Below are 16 crystals that contain gallium with their effective hole mass, formation energy, density and mean nearest-neighbour distance, all computed at the r2SCAN level using VASP.

```
crystal,structure,hole mass (mₑ),formation energy (eV/atom),density (g/cm³),mean nearest-neighbour distance (Å)
AlGa2In3Sb6,Cm,0.07,-0.216,5.36,2.720
Ga3In2As5,Imm2,0.08,-0.414,5.42,2.492
GaIn5As3P3,P3m1,0.11,-0.368,5.09,2.549
Al3GaIn2Sb2As4,Cm,0.15,-0.401,4.79,2.519
Al3Ga2Sb4As,Imm2,0.15,-0.297,4.66,2.613
Ga8As5P3,Amm2,0.18,-0.476,4.89,2.397
GaIn2P3,Imm2,0.20,-0.405,4.57,2.428
Al2GaCd3As3Se3,Cm,0.22,-0.637,5.02,2.488
Al3Ga2InAs2P4,Cm,0.27,-0.565,3.83,2.392
Al2GaB3P6,P3m1,0.37,-0.279,2.98,2.099
Al5Ga3P4N4,P1,0.46,-0.722,3.61,2.032
AlGa5N6,R3,0.50,-0.847,5.65,1.923
YScGaN3,Imm2,0.50,-1.355,5.67,2.202
ScAl2GaN4,P2/m,0.54,-1.289,4.99,2.065
GaInAg2O4,P2/m,0.73,-1.333,7.21,2.048
ScGaIn2O6,R3,1.66,-2.383,6.22,2.045
```

In this set, the mean nearest-neighbour distance is largest for AlGa2In3Sb6 (2.720 Å) and smallest for AlGa5N6 (1.923 Å). Across the table, mean nearest-neighbour distance and effective hole mass mostly move in opposite directions, a larger mean nearest-neighbour distance usually meaning a smaller effective hole mass. Compare ScAl2GaN4 and Al5Ga3P4N4: ScAl2GaN4 has the larger mean nearest-neighbour distance, 2.065 Å against 2.032 Å, yet its effective hole mass of 0.54 mₑ is larger than the 0.46 mₑ found for Al5Ga3P4N4. Al3Ga2Sb4As is another exception: its mean nearest-neighbour distance of 2.613 Å is larger than the 2.492 Å of Ga3In2As5, yet its effective hole mass of 0.15 mₑ is larger than the 0.08 mₑ of Ga3In2As5. ScAl2GaN4 and ScGaIn2O6 have nearly the same mean nearest-neighbour distance (2.065 Å and 2.045 Å) but clearly different effective hole masses (0.54 mₑ and 1.66 mₑ).